### Computed change in volume per atom and distance to the site's neighbours, tantalum-doped crystals

Calculations with PBE+D3(BJ) in VASP 6.6.1 gave the change in volume per atom and distance to the site's neighbours of the 13 tantalum-doped crystals in this table.

| crystal | crystal structure | defect | change in volume (%) | mean distance to neighbours (Å) |
|---|---|---|---|---|
| HfSe2 | CdI2 type | Ta-doped, cell of 27 atoms | −2.0 | 2.610 |
| ZrSn2S6 | P-3m1 | Ta-doped, cell of 36 atoms | −1.6 | 2.487 |
| ZrMoTeS3 | P3m1 | Ta-doped, cell of 24 atoms | −1.5 | 2.441 |
| GeSnSe3S | P3m1 | Ta-doped, −1.6% biaxial strain in the (0001) plane, cell of 24 atoms | −0.5 | 2.534 |
| Ti2Sn2SeS7 | P3m1 | Ta-doped, cell of 36 atoms | −0.4 | 2.455 |
| PtSnS4 | P3m1 | Ta-doped, cell of 36 atoms | −0.4 | 2.466 |
| HfS3 | P2_1/m | Ta-doped, +1.5% biaxial strain in the (001) plane, cell of 32 atoms | −0.3 | 2.567 |
| TiSn2S6 | P-3m1 | Ta-doped, cell of 36 atoms | −0.1 | 2.481 |
| W3SeS5 | Cm | Ta-doped, cell of 27 atoms | 0.0 | 2.464 |
| NbWTeSe3 | P3m1 | Ta-doped, cell of 24 atoms | 0.1 | 2.666 |
| Mo4TeSe3S4 | P3m1 | Ta-doped, cell of 36 atoms | 0.5 | 2.588 |
| WMoSe2S2 | P-6m2 | Ta-doped, cell of 24 atoms | 0.7 | 2.553 |
| TiSnS4 | P2/m | Ta-doped, cell of 24 atoms | 1.8 | 2.464 |

Of these, Ta-doped NbWTeSe3 has the largest distance to the site's neighbours (2.666 Å) and Ta-doped ZrMoTeS3 the smallest distance to the site's neighbours (2.441 Å). Across this table, distance to the site's neighbours and change in volume per atom vary without a clear connection. Ta-doped Ti2Sn2SeS7 and Ta-doped TiSnS4 have nearly the same distance to the site's neighbours (2.455 Å and 2.464 Å), but their change in volume per atom differs clearly: −0.4 % against 1.8 %. Those that contain tin, 6 in all, average 2.481 Å in distance to the site's neighbours. The remaining crystals average 2.556 Å.